# Density of states near the Fermi level, change in volume per atom and distance to the site's neighbours of point defects in crystals that contain nickel

This table gives calculated values of the density of states near the Fermi level, change in volume per atom and distance to the site's neighbours for 11 point defects in crystals that contain nickel. All calculations were carried out with PBEsol in the unnamed code.

```
crystal,crystal structure,defect,DOS within 0.4 eV of the Fermi level (states/eV per atom),change in volume (%),mean distance to neighbours (Å)
CoNi2Si6,Immm,"Zn-doped, cell of 36 atoms",0.2,0.4,2.419
Ni2SiGe,P2_1/m,12.5% Co,0.3,-0.5,2.501
Ni2Pd2SiGe3,Pm,"As-doped, cell of 32 atoms",0.3,0.9,2.571
NiSi,P2_13,6.25% Sn,0.4,2.8,2.553
SrNi4O8,R-3m,"F-doped, cell of 26 atoms",0.5,0.2,2.217
In3Ni5AgAu7,Amm2,"As-doped, cell of 32 atoms",0.7,-0.3,2.841
MnFe2NiB2,Fmm2,"Li-doped, cell of 36 atoms",0.7,-0.1,2.458
Fe8Co3Ni,Pm-3m,"In-doped, cell of 24 atoms",0.9,2.4,2.476
Fe2Co3Ni3,Fmmm,8.33% Al,0.9,0.7,2.499
Fe3Ni4Pd3Pt2,P2/m,12.5% Cu,0.9,0.2,2.620
Ni8Ge,I4/mmm,"Cu-doped, cell of 27 atoms",1.4,0.3,2.473
```

The largest change in volume per atom here is that of NiSi with 6.25% Sn, 2.8 %, and the smallest is found for Ni2SiGe with 12.5% Co, -0.5 %. For this set of crystals, the density of states near the Fermi level neither rises nor falls consistently with the change in volume per atom.